We begin with a table of 7 crystals of space group P3m1 and their maximum zone-centre phonon frequency without LO shift, formation energy and minimum optical phonon frequency. The values come from calculations with PET-OMat-S, carried out in UPET.

```
crystal    max. phonon at Γ, no LO shift (cm⁻¹)  formation energy (eV/atom)  min. optical phonon at Γ (cm⁻¹)
InCuAuBi                                  185.6                      −0.049                             69.1
Ga2SbAs                                   233.4                      −0.200                             45.0
CoCuPdSn                                  269.0                       0.163                             97.5
Zn2HgTe2S                                 281.5                      −0.372                             23.0
Ta3NbIr8                                  282.7                      −0.300                            −87.7
TiWN                                      562.7                      −0.811                            145.8
Zn2BeSeS2                                 569.3                      −0.774                             54.7
```

The formation energy ranges from −0.811 eV/atom for TiWN to 0.163 eV/atom for CoCuPdSn. If we compare the maximum zone-centre phonon frequency without LO shift with the formation energy, we see a general tendency for a higher maximum zone-centre phonon frequency without LO shift to come with a lower formation energy. We should not read too much into this tendency. For CoCuPdSn the maximum zone-centre phonon frequency without LO shift is 269.0 cm⁻¹ and for InCuAuBi it is 185.6 cm⁻¹, so CoCuPdSn has the higher maximum zone-centre phonon frequency without LO shift. Its formation energy, however, is higher, at 0.163 eV/atom against −0.049 eV/atom.

In the table of phonon frequencies, a negative value stands for an imaginary frequency. An imaginary frequency means that the structure is not stable in this form.